# Gap between filled and empty levels and maximum atomic spin moment of point defects in crystals that contain ruthenium

The table lists gap between filled and empty levels and maximum atomic spin moment for 6 point defects in crystals that contain ruthenium. All values were calculated with HSE06 in VASP. Structure relaxation used a different method: r2SCAN.

| crystal | crystal structure | defect | gap between filled and empty levels (eV) | max. spin moment of an atom (μB) |
|---|---|---|---|---|
| RuTe2 | Pa-3 | Ru vacancy, cell of 23 atoms | 0.0 | 0.00 |
| RuSi | P2_13 | 12.5% Ir | 0.0 | 0.18 |
| RuS2 | Pa-3 | Cl-doped, cell of 24 atoms | 0.4 | 0.36 |
| SrRu2O6 | P-31m | Ir-doped, cell of 27 atoms | 1.0 | 2.03 |
| LiRuBi2O6 | P2_1/c | Bi-on-Li antisite, cell of 40 atoms | 0.8 | 2.04 |
| Ba2LaRuO6 | R-3 | Cl-doped, cell of 30 atoms | 0.4 | 2.21 |

No crystal here exceeds Cl-doped Ba2LaRuO6 in maximum atomic spin moment, at 2.21 μB. None falls below the Ru vacancy in RuTe2, at 0.00 μB. Sorting by maximum atomic spin moment roughly sorts by gap between filled and empty levels too. The crystals with a larger maximum atomic spin moment mostly show a larger gap between filled and empty levels. Compare Cl-doped Ba2LaRuO6 with Ir-doped SrRu2O6. The maximum atomic spin moment of Cl-doped Ba2LaRuO6 is larger, at 2.21 μB against 2.03 μB. The gap between filled and empty levels of Cl-doped Ba2LaRuO6 is smaller, at 0.4 eV against 1.0 eV. This breaks the trend. The 3 crystals that contain oxygen have a mean maximum atomic spin moment of 2.09 μB. The others average 0.18 μB.